Calculations with r2SCAN in GPAW 26.7.0 yield the ionisation energy and minimum direct gap of 8 single layers, which the table collects.

| crystal | ionisation energy (eV) | minimum direct gap (eV) |
|---|---|---|
| GeSnS4 | 6.848 | 1.5 |
| PtS2 | 6.660 | 2.2 |
| BaBi2Te4 | 5.957 | 1.6 |
| NbSn2BiO6 | 5.799 | 3.1 |
| CdBi2Te4 | 5.453 | 1.3 |
| MgSnO2 | 5.430 | 2.8 |
| CdS | 5.405 | 2.7 |
| Bi | 4.378 | 0.9 |

The largest minimum direct gap in the table belongs to NbSn2BiO6, the smallest minimum direct gap to Bi. Knowing the minimum direct gap of a crystal here says little about its ionisation energy. The 3 crystals that contain tin have a mean minimum direct gap of 2.5 eV, the others one of 1.7 eV.